# Band gaps of crystals of space group P6_3mc

For 6 crystals of space group P6_3mc, the table gives band gaps. The values come from PBE calculations that I run in GPAW 26.7.0. The geometries are those relaxed with r2SCAN, a separate step with another method. The column with the mean atomic mass needs no calculation beyond the formula.

| crystal | mean atomic mass (u) | band gap (eV) |
|---|---|---|
| Hg3TeSe2 | 147.9 | 0.000 |
| PbS | 119.6 | 0.487 |
| TaC | 96.5 | 0.000 |
| CsTaS3 | 82.0 | 0.542 |
| Mg3TeSe2 | 59.7 | 1.635 |
| Na6ZnSe4 | 47.2 | 1.735 |

On the whole, the band gap falls as the mean atomic mass rises: where the mean atomic mass is higher, the band gap tends to be smaller. Compare PbS with TaC. The mean atomic mass is 119.6 u for PbS and 96.5 u for TaC. The band gap is 0.487 eV and 0.000 eV. So PbS has the higher mean atomic mass and yet the larger band gap.